Here are 7 crystals of space group R-3m that contain oxygen. The columns show band gaps. These are calculated values. The method is PBE, and the program is FLEUR MaX-R8.1. These calculations used fixed structures. They had been relaxed earlier with r2SCAN. The mean atomic mass is known from the formula alone. The calculations do not produce it.

```
crystal      band gap (eV)  mean atomic mass (u)
NaLaO2                 4.1                  48.5
La4HfTi3O14            3.0                  50.1
ZrHfO4                 3.4                  55.6
HfNbO4                 0.0                  55.9
LaCuO2                 2.5                  58.6
In2TeO                 0.0                  93.3
Cs2O                   1.0                  93.9
```

Compare the band gap with the mean atomic mass. Crystals with a larger band gap mostly have a lower mean atomic mass. This is a tendency, not a rule. Not every pair fits. Cs2O has the larger band gap, 1.0 eV compared with 0.0 eV for HfNbO4. Its mean atomic mass, 93.9 u, is higher than the 55.9 u of HfNbO4. The mean band gap is 3.2 eV for the 3 crystals that contain lanthanum. It is 1.1 eV for the remaining ones.